Calculations with PBE in the unnamed plane-wave code provided the mean nearest-neighbour distance and band gap of 10 crystals that contain oxygen, which are listed in the table below.

\begin{tabular}{lrrr}
\hline
crystal & structure & mean nearest-neighbour distance (Å) & band gap (eV) \\
\hline
LuHO2 & Pmn2\_1 & 1.4727 & 4.4 \\
AlCd2O4 & spinel & 1.9565 & 0.0 \\
Sc2ZnPbO6 & P-6m2 & 2.0675 & 0.0 \\
Sr2HfTiO6 & Amm2 & 2.0778 & 2.9 \\
Sr2NiTeO6 & I4/m & 2.0973 & 0.4 \\
HfNbPb2O6 & P4mm & 2.1481 & 0.0 \\
LuYO3 & R-3c & 2.1729 & 3.1 \\
BaSrZrTiO6 & F-43m & 2.1778 & 2.4 \\
KLaSn2O6 & P4/mmm & 2.2092 & 1.2 \\
BaPbO3 & cubic perovskite & 2.3554 & 0.0 \\
\hline
\end{tabular}

The band gap of Sr2HfTiO6 is 2.9 eV and that of Sr2NiTeO6 is 0.4 eV, a clear difference, even though their mean nearest-neighbour distance is nearly equal at 2.0778 Å and 2.0973 Å. Within this set, the band gap does not follow the mean nearest-neighbour distance in any clear way. The 3 crystals that contain lead have a mean band gap of 0.0 eV, while the others average 2.1 eV. As is usual for PBE, the calculated band gaps tend to be smaller than measured values. Whether each of these crystals can actually be made is not established by such calculations. Some are known only on paper.